## Crystals of space group P2_1 and their calculated density and volume per atom

The density and volume per atom of 12 crystals of space group P2_1, calculated at the SevenNet-l3i5 level with SevenNet 0.13.0, are listed in the table. Unlike the other quantities, the mean atomic mass is fixed by the chemical formula and requires no calculation.

| crystal | mean atomic mass (u) | density (g/cm³) | volume per atom (Å³) |
|---|---|---|---|
| AlPO4 | 20 | 2.063 | 16.36 |
| SiGeO4 | 27 | 2.935 | 15.53 |
| YScAlN3 | 34 | 4.013 | 13.99 |
| Cr2AlAs | 51 | 6.233 | 13.71 |
| Ge5Pb | 95 | 6.561 | 24.06 |
| Ni4Si3Ge | 49 | 6.846 | 11.88 |
| NiRuSi2 | 54 | 7.255 | 12.36 |
| CoRuSi2 | 54 | 7.382 | 12.16 |
| HfTiO4 | 48 | 7.440 | 10.80 |
| YTaO4 | 56 | 7.530 | 12.27 |
| ZrHf3O8 | 63 | 8.825 | 11.83 |
| PdRuSiGe | 77 | 8.827 | 14.49 |

- Crystals with a higher mean atomic mass tend to show a higher density as well.
- This tendency is not followed by Ge5Pb and HfTiO4. Although the mean atomic mass of Ge5Pb is higher (95 u against 48 u), its density of 6.561 g/cm³ is lower than the 7.440 g/cm³ of HfTiO4.
- Although the atoms of Ge5Pb are heavier than those of HfTiO4, a lower density is obtained for Ge5Pb, because they take up more room (24.06 Å³ against 10.80 Å³ per atom).
- With 8.827 g/cm³, the density of PdRuSiGe is the highest in the set. The lowest density, 2.063 g/cm³, is calculated for AlPO4.